Values of electronic permittivity and Young's modulus in a set of crystals that contain lanthanum

Below are PBE values of electronic permittivity and Young's modulus for 9 crystals that contain lanthanum, all calculated with VASP.

\begin{tabular}{lrr}
\hline
crystal & electronic relative permittivity & Young's modulus (GPa) \\
\hline
NaLaTi2O6 (P4/mmm) & 6.32 & 236.17 \\
LaLuGa2O6 (P4/mmm) & 4.97 & 229.66 \\
LiLaSn2O6 (Fm-3m) & 4.59 & 204.65 \\
LaGa2BiO6 (R3) & 5.65 & 164.28 \\
Ba2LaNbO6 (Fm-3m) & 4.81 & 118.23 \\
LaScO3 (P2\_1/m) & 4.14 & 103.92 \\
LaYO3 (P3m1) & 4.61 & 85.05 \\
La2LuYO6 (P3m1) & 4.56 & 71.11 \\
Cs2LiLaI6 (Fm-3m) & 3.64 & 14.50 \\
\hline
\end{tabular}

A higher Young's modulus mostly goes with a higher electronic permittivity, though not in every case. Exceptions exist. One is LiLaSn2O6, whose Young's modulus of 204.65 GPa is higher than the 118.23 GPa of Ba2LaNbO6, while its electronic permittivity of 4.59 is lower than the 4.81 of Ba2LaNbO6. The electronic permittivity is highest for NaLaTi2O6, at 6.32, and lowest for Cs2LiLaI6, at 3.64.